# Films that contain arsenic: surface energy and mean nearest-neighbour distance

This table lists 9 films that contain arsenic with their surface energy and mean nearest-neighbour distance. All values were calculated with PET-OMat-S in UPET 0.3.1.

| crystal | crystal structure | film | surface energy (J/m²) | mean nearest-neighbour distance (Å) |
|---|---|---|---|---|
| Al3Ga3Bi2SbAs3(010) | Cm | 19.2 Å | 0.3 | 2.55 |
| In3Sb2As(100) | I-4m2 | 6.9 Å | 0.4 | 2.78 |
| Al2Ga2SbAs3(11-20) | R3m | 8.3 Å | 0.5 | 2.49 |
| Ga3AsP2(010) | Cm | 17.5 Å | 0.6 | 2.39 |
| Ga2AsN(100) | Pmn2_1 | 5.4 Å | 0.6 | 2.06 |
| AlGa3As2P2(11-20) | R3m | 9.8 Å | 0.7 | 2.40 |
| Al2Ga3As3P2(100) | Imm2 | 8.0 Å | 0.7 | 2.39 |
| B3Sb2As(100) | Imm2 | 7.2 Å | 1.2 | 2.12 |
| Ru2AsP(010) | Pmc2_1 | 19.4 Å | 1.9 | 2.31 |

As a tendency, mean nearest-neighbour distance drops as surface energy grows. Entries with a higher surface energy generally show a smaller mean nearest-neighbour distance. For AlGa3As2P2(11-20) and Ga2AsN(100) the tendency is reversed: surface energy 0.7 J/m² against 0.6 J/m², mean nearest-neighbour distance 2.40 Å against 2.06 Å, so AlGa3As2P2(11-20) has the higher surface energy but the larger mean nearest-neighbour distance. The 6 crystals that contain gallium have a mean surface energy of 0.6 J/m². For the others, the mean is 1.2 J/m².